## Point defects in crystals that contain lithium: change in volume per atom, gap between filled and empty levels and distance to the site's neighbours

For 12 point defects in crystals that contain lithium, the table gives the change in volume per atom, gap between filled and empty levels and distance to the site's neighbours. These are calculated values, obtained with r2SCAN in VASP.

```
crystal,crystal structure,defect,change in volume (%),gap between filled and empty levels (eV),mean distance to neighbours (Å)
LiGa2AgTe4,I-4,"K-doped, cell of 32 atoms",3.74,1.49,3.155
CaLiP,P-62m,"Zn-doped, cell of 27 atoms",-0.22,0.00,2.992
LiGaTe2,I-42d,"Cd-doped, cell of 40 atoms",0.72,0.00,2.814
LiInS2,I-42d,6.25% Sb,2.40,0.79,2.780
Li2CdGeSe4,I-42m,"In-doped, cell of 40 atoms",0.87,0.00,2.646
Li3NbO4,I-43m,"P-doped, cell of 32 atoms",6.51,0.64,2.434
LiNbO3,R3c,"Sn-doped, cell of 40 atoms",4.87,0.00,2.397
Li2GePbS4,I-42m,"Si-doped, cell of 32 atoms",-0.74,2.64,2.133
NaLiGeTeO6,R3,"Sn-doped, cell of 40 atoms",2.66,3.75,2.063
LiAuF6,R-3,"Ni-doped, cell of 32 atoms",-2.84,0.02,1.770
Li3BN2,P4_2/mnm,"Ge-doped, cell of 24 atoms",7.40,0.11,1.763
LiHS,Pmc2_1,"Sb-doped, cell of 24 atoms",6.45,0.65,1.710
```

In this table, the distance to the site's neighbours and the gap between filled and empty levels show no clear relation to each other. The 3 crystals that contain germanium have a mean gap between filled and empty levels of 2.13 eV, the others one of 0.41 eV.